Point defects in crystals that contain indium: change in volume per atom, maximum gap near the Fermi level and distance to the site's neighbours from calculations

Each row is one of 8 point defects in crystals that contain indium, and the columns give the change in volume per atom, maximum gap near the Fermi level and distance to the site's neighbours. The numbers are calculated, using r2SCAN+rVV10 as implemented in the unnamed plane-wave code.

| crystal | crystal structure | defect | change in volume (%) | max. gap near the Fermi level (eV) | mean distance to neighbours (Å) |
|---|---|---|---|---|---|
| InSe | R3m | 12.5% Pd | -7.0 | 0.23 | 2.6648 |
| In4CuAg3Te8 | P-4 | As-doped, cell of 32 atoms | -1.6 | 0.45 | 2.5243 |
| Ga3InTeS3 | P3m1 | Zn-doped, cell of 32 atoms | -1.3 | 1.14 | 2.3955 |
| ScInTe3 | Cmc2_1 | Bi-doped, cell of 30 atoms | -0.6 | 0.23 | 2.9212 |
| InGaZnO4 | R3m | Ge-doped, cell of 28 atoms | 1.2 | 1.55 | 1.8682 |
| AlIn3P4 | P-42m | Pb-doped, −2.4% biaxial strain in the (001) plane, cell of 32 atoms | 2.0 | 0.83 | 2.6842 |
| InCuO2 | R-3m | Pb-doped, cell of 28 atoms | 3.0 | 1.48 | 2.3658 |
| Sc2InN3 | P-3m1 | S-doped, cell of 24 atoms | 4.2 | 1.21 | 2.4283 |

The distance to the site's neighbours and the maximum gap near the Fermi level mostly pull in opposite directions here. Where the distance to the site's neighbours is larger, the maximum gap near the Fermi level is usually smaller. One pair that breaks the pattern is Pb-doped AlIn3P4 and InSe with 12.5% Pd. The distance to the site's neighbours of Pb-doped AlIn3P4 is 2.6842 Å and that of InSe with 12.5% Pd is 2.6648 Å, yet the maximum gap near the Fermi level of Pb-doped AlIn3P4, 0.83 eV, is larger than the 0.23 eV of InSe with 12.5% Pd. Take InSe with 12.5% Pd and Pb-doped AlIn3P4, with distance to the site's neighbours values of 2.6648 Å and 2.6842 Å. Those are nearly the same, but the maximum gap near the Fermi level comes out as 0.23 eV for InSe with 12.5% Pd and 0.83 eV for Pb-doped AlIn3P4.